## Crystals that contain cobalt and their maximum atomic spin moment, shear modulus, longitudinal speed of sound and degree of spin polarisation near the Fermi level

The following table contains calculated values: the maximum atomic spin moment, shear modulus, longitudinal speed of sound and degree of spin polarisation near the Fermi level of 15 crystals that contain cobalt, obtained with PBEsol in the unnamed code.

| crystal | max. spin moment of an atom (μB) | shear modulus (GPa) | longitudinal speed of sound (km/s) | degree of spin polarisation (%) |
|---|---|---|---|---|
| CoPt7 (Fm-3m) | 2.1 | 89.50 | 4.423 | 33.5 |
| CoCu2Ag (P-6m2) | 1.7 | 53.65 | 4.896 | 51.0 |
| CoGe (CsCl type) | 0.7 | 34.11 | 4.902 | 46.6 |
| ScCo2 (cubic Laves) | 0.8 | 61.75 | 5.015 | 27.0 |
| CoCu3 (Cu3Au type) | 1.4 | 60.32 | 5.276 | 67.8 |
| Nb2CoRu (P4/mmm) | 1.2 | 47.37 | 5.460 | 7.1 |
| CoNiS2 (R-3m) | 0.5 | 35.66 | 5.673 | 38.6 |
| TaCo5 (C2/m) | 1.3 | 104.99 | 5.719 | 46.4 |
| Co3Ge2 (P-6m2) | 0.8 | 74.15 | 5.800 | 30.8 |
| MnCo2 (cubic Laves) | 3.3 | 71.11 | 5.824 | 55.4 |
| Mn4Co3Pt (P4/mmm) | 3.3 | 104.51 | 5.845 | 77.1 |
| CoRh (Amm2) | 1.7 | 108.88 | 5.911 | 14.3 |
| CoNiCu (P3m1) | 1.6 | 92.91 | 5.952 | 66.8 |
| Co3W (Cu3Au type) | 0.2 | 170.07 | 6.304 | 5.9 |
| CoRu (P4/mmm) | 0.4 | 177.27 | 6.889 | 14.5 |

Of the crystals listed, CoRu has the highest longitudinal speed of sound, 6.889 km/s, and CoPt7 the lowest, 4.423 km/s. On the whole, the crystals with the higher shear modulus are also those with the higher longitudinal speed of sound. CoPt7 and CoNiS2 form an exception: with shear modulus values of 89.50 GPa and 35.66 GPa, the longitudinal speed of sound of CoPt7 (4.423 km/s) is lower than that of CoNiS2 (5.673 km/s).